Films with (110) faces, with calculated electron affinity and band gap

This table holds calculated electron affinity and band gap for 10 films with (110) faces. The method was revTPSS, and the program VASP. Before these calculations, the structures were relaxed with PBE, which is not the method used here.

| crystal | crystal structure | film | electron affinity (eV) | band gap (eV) |
|---|---|---|---|---|
| BaSrCl2F2(110) | Imma | 4.3 Å | 1.6 | 5.931 |
| MgCO3(110) | Pnma | 7.0 Å | 2.4 | 4.092 |
| SiGe(110) | zinc blende | 4.0 Å, H-capped | 2.9 | 2.202 |
| HfC(110) | zinc blende | 3.6 Å | 3.0 | 0.731 |
| PbSe(110) | rock salt | 4.4 Å | 3.1 | 1.702 |
| YSc2In2N5(110) | I4mm | 4.7 Å | 3.4 | 0.259 |
| TiPtSi(110) | half-Heusler | 10.4 Å | 4.0 | 0.176 |
| BN(110) | zinc blende | 6.4 Å | 4.3 | 2.284 |
| MgSnP2(110) | I-42d | 6.3 Å | 4.7 | 0.698 |
| InN(110) | zinc blende | 8.9 Å | 4.7 | 0.456 |

A larger electron affinity mostly goes together with a smaller band gap in this table. One departure from this concerns BN(110) and HfC(110). Although the electron affinity of BN(110) is larger, at 4.3 eV against 3.0 eV, its band gap is larger, at 2.284 eV against 0.731 eV. Of all entries, BaSrCl2F2(110) has the largest band gap (5.931 eV) and TiPtSi(110) the smallest (0.176 eV).